## Films that contain thallium compared by surface energy and band gap

Listed below are surface energy and band gap of 16 films that contain thallium. Every value was calculated with PBE using Quantum ESPRESSO 7.5.

```
crystal            crystal structure    film  surface energy (J/m²)  band gap (eV)
CsTlICl(110)                    P4mm  14.1 Å                   0.07            3.0
TiTl2As2S6(10-10)                P-3  17.2 Å                   0.25            1.1
Tl3ICl2(11-20)                 P-6m2   4.6 Å                   0.07            2.8
Tl2CO(11-20)                    P3m1   5.8 Å                   0.63            0.0
GaTlTeSe(100)                 P4/mbm   4.2 Å                   0.16            1.0
CsTlI2(10-10)                  P-3m1  13.5 Å                   0.08            2.9
TlCu2Te2(101)                 I4/mmm  11.7 Å                   0.19            0.0
TlI(110)                   rock salt  10.1 Å                   0.11            2.6
TlBr(001)                  rock salt  13.5 Å                   0.06            2.7
K2InTl(110)                    F-43m  11.6 Å                   0.16            0.0
NaTl(110)                  CsCl type  16.3 Å                   0.25            0.0
V2Tl4O7(10-10)                 P-3m1  15.8 Å                   0.17            2.7
TaTlS3(010)                     Pnma   3.5 Å                   0.15            1.3
YMgTl(10-10)                   P-62m   6.5 Å                   1.12            0.0
InTl(10-10)                     R-3m   7.0 Å                   0.26            0.0
TlBi(110)                zinc blende   7.4 Å                   0.20            0.0
```

Of the crystals in the table, YMgTl(10-10) has the highest surface energy, 1.12 J/m², and TlBr(001) the lowest surface energy, 0.06 J/m². Crystals with a higher surface energy mostly have a smaller band gap, though not without exceptions.

TiTl2As2S6(10-10) runs against this: its surface energy is higher than that of K2InTl(110) (0.25 J/m² against 0.16 J/m²), yet its band gap, 1.1 eV, is larger than the 0.0 eV of K2InTl(110). CsTlI2(10-10) and TlBr(001) also go against the tendency. The surface energy of CsTlI2(10-10) is higher, 0.08 J/m² compared with 0.06 J/m², but the band gap of CsTlI2(10-10) is larger, 2.9 eV compared with 2.7 eV.